Calculated density, longitudinal speed of sound, Young's modulus and elastic constant C12 of crystals of space group P4/mmm that contain nitrogen

We calculate the density, longitudinal speed of sound, Young's modulus and elastic constant C12 of 9 crystals of space group P4/mmm that contain nitrogen with MACE-MPA-0, using MACE 0.3.16, and collect the results in the table below.

```
crystal,density (g/cm³),longitudinal speed of sound (km/s),Young's modulus (GPa),C12 (GPa)
ZrNbCN,7.42,8.1,370.2,265.3
ZrVN2,6.57,7.4,263.7,171.3
Fe2Mo2N,8.79,6.1,233.1,188.2
HfCrCN,10.29,6.6,389.1,186.0
VCrCN,6.34,8.6,368.0,240.3
Zr2CN,6.88,8.5,437.0,152.0
HfNbV2N4,8.68,6.6,271.3,227.2
ZrTiN2,6.23,8.2,321.9,206.7
ZrTiCN,6.05,8.9,409.0,189.2
```

Of all crystals listed, ZrNbCN shows the highest elastic constant C12, at 265.3 GPa, while Zr2CN shows the lowest, at 152.0 GPa. The elastic constant C12 and the longitudinal speed of sound show no clear relation in this table.